We calculated the electron affinity and ionisation energy of 19 films that contain oxygen with LDA, using SIESTA 5.4.2, and the results are listed below.

```
crystal         crystal structure                    film  electron affinity (eV)  ionisation energy (eV)
SrZrO2(11-20)                 R3m                   5.5 Å                   1.962                    2.16
Ca4SbPO(100)                 I4mm                   9.1 Å                   1.814                    2.45
MgO(110)                rock salt                  13.5 Å                   2.389                    4.60
HfSO(001)                   P2_13                  11.3 Å                   3.203                    5.15
ZrO2(100)                P4_2/nmc                   8.9 Å                   2.154                    5.25
Mg4CdO5(010)                 Immm                   4.3 Å                   2.936                    5.30
Ge5S4O6(0001)                   –  10 Å, S at the surface                   4.235                    5.52
MgZn3O4(11-20)               P3m1                   6.4 Å                   3.867                    5.90
Cd2SnO4(010)                 Pbam                  10.0 Å                   5.438                    6.17
SrW2O6(010)                  C2/m                   4.4 Å                   3.900                    6.47
ZnSiO3(100)                  C2/m                  17.6 Å                   4.990                    6.80
SiO2(110)                  C222_1                  12.9 Å                   4.806                    7.06
In2O3(0001)                  R-3c                   9.7 Å                   5.603                    7.12
TaAlO4(100)                 I-4m2                   7.6 Å                   4.168                    7.20
GeSnO4(010)                  Cmmm                  10.0 Å                   6.618                    7.35
Ga2O3(100)                   C2/m                  11.9 Å                   5.093                    7.36
TiO2(100)                    Pbcn                   9.2 Å                   5.556                    7.97
SnSiO4(100)               P-42_1m                   4.4 Å                   5.505                    8.16
GeO2(100)                  rutile                   6.7 Å                   6.488                    8.57
```

GeSnO4(010) comes out on top in electron affinity, at 6.618 eV, while Ca4SbPO(100) sits at the bottom with 1.814 eV. If you compare pairs of crystals, the one with the larger electron affinity mostly also has the higher ionisation energy. Compare Cd2SnO4(010) with TaAlO4(100): Cd2SnO4(010) has a larger electron affinity (5.438 eV versus 4.168 eV), and still its ionisation energy of 6.17 eV is lower than the 7.20 eV of TaAlO4(100). Taking only the 3 crystals that contain tin, the mean electron affinity comes to 5.854 eV. The rest of the table gives 3.948 eV.